### Computed volume per atom and formation energy for crystals of space group Cm

Here we report calculated volume per atom and formation energy for 14 crystals of space group Cm. All values come from SevenNet-l3i5+D3(BJ) calculations run in SevenNet 0.13.0. The calculations do not establish that every crystal in this set can be made. Some exist only on paper.

```
crystal     volume per atom (Å³)  formation energy (eV/atom)
Mg5CdTe6                   33.28                      -0.733
Zn5CdTe6                   29.37                      -0.381
In6Te4SeS                  29.12                      -0.355
Cd7HgSe2S6                 26.25                      -0.587
Al3InSbAs3                 25.83                      -0.266
Ga6TeSe5                   25.61                      -0.514
HfSn2Se5S                  25.00                      -0.732
MgZn3S4                    20.21                      -1.022
Zn3CdHg2O6                 14.53                      -0.940
Sc2TaNbO8                  13.91                      -3.105
ZrTi2Pb3O9                 13.50                      -2.402
TaNbAl2O8                  11.99                      -2.865
Al4Ga3InN8                 11.41                      -0.961
NaLi7O4                     8.63                      -1.840
```

As a rule, though not a strict one, the volume per atom increases along with the formation energy. Compare Al3InSbAs3 and Mg5CdTe6. Al3InSbAs3 has the higher formation energy, -0.266 eV/atom against -0.733 eV/atom, yet the volume per atom of Al3InSbAs3, at 25.83 Å³, is smaller than the 33.28 Å³ of Mg5CdTe6. The formation energy is highest for Al3InSbAs3 (-0.266 eV/atom) and lowest for Sc2TaNbO8 (-3.105 eV/atom). Averaged over the 5 crystals that contain oxygen, the formation energy is -2.230 eV/atom. For the remaining crystals it is -0.617 eV/atom.